Poisson's ratio, density and shear modulus for crystals that contain aluminium

Calculations with PET-OMAD-S in UPET gave the Poisson's ratio, density and shear modulus shown here. The table contains 8 crystals that contain aluminium.

| crystal | Poisson's ratio | density (g/cm³) | shear modulus (GPa) |
|---|---|---|---|
| InAlN2 (Pmc2_1) | 0.2950 | 5.52 | 76.30 |
| Sc5AlN6 (P-6m2) | 0.3010 | 3.68 | 77.45 |
| Al4CoOs3 (Im-3m) | 0.2845 | 11.80 | 112.39 |
| Al3Sb2As (P3m1) | 0.2735 | 4.10 | 29.30 |
| AlB3As2P2 (R3m) | 0.2252 | 3.85 | 79.10 |
| Al3Pt2 (P-3m1) | 0.2831 | 9.87 | 76.87 |
| Al3As2N (I-4m2) | 0.2828 | 3.82 | 46.42 |
| AlIn3Sb3P (P3m1) | 0.2983 | 5.18 | 22.08 |

In this table, the density does not follow the shear modulus in any clear way. The shear modulus is almost equal for Sc5AlN6 (77.45 GPa) and Al3Pt2 (76.87 GPa). The density is 3.68 g/cm³ for Sc5AlN6 and 9.87 g/cm³ for Al3Pt2.